Gap between filled and empty levels and maximum atomic spin moment for point defects in crystals that contain tellurium

For a first look at point defects in crystals that contain tellurium, the table shows the gap between filled and empty levels and maximum atomic spin moment of 8 of them, as calculated with PBEsol in GPAW 26.7.0. Before these calculations, the crystal structures had been relaxed with a different method, r2SCAN.

| crystal | crystal structure | defect | gap between filled and empty levels (eV) | max. spin moment of an atom (μB) |
|---|---|---|---|---|
| SnSb2Te4 | – | Ti-doped, sheet, cell of 28 atoms | 0.00 | 0.71 |
| ZnCd5Te5S | P3m1 | Cd vacancy (site 4 of 5), cell of 35 atoms | 0.00 | 0.00 |
| AlInCdTe4 | I-4 | Cd vacancy, cell of 34 atoms | 0.00 | 0.00 |
| Mg4TeSe3 | P-43m | Mg vacancy, cell of 31 atoms | 0.00 | 0.24 |
| BeTeO4 | I-4 | Au-doped, cell of 30 atoms | 0.37 | 0.45 |
| CdCuAgSiTe4 | I-4 | V-doped, cell of 40 atoms | 0.12 | 1.34 |
| ZnTe | zinc blende | Ir-doped, cell of 32 atoms | 0.08 | 1.32 |
| GeTe | R3m | V-doped, cell of 32 atoms | 0.28 | 2.45 |

There is a tendency here: a larger maximum atomic spin moment usually goes along with a larger gap between filled and empty levels. Here is one case that does not fit: the maximum atomic spin moment is 1.34 μB for V-doped CdCuAgSiTe4 and 0.45 μB for Au-doped BeTeO4, while the gap between filled and empty levels is 0.12 eV for V-doped CdCuAgSiTe4 and 0.37 eV for Au-doped BeTeO4, so V-doped CdCuAgSiTe4 has the smaller gap between filled and empty levels of the two.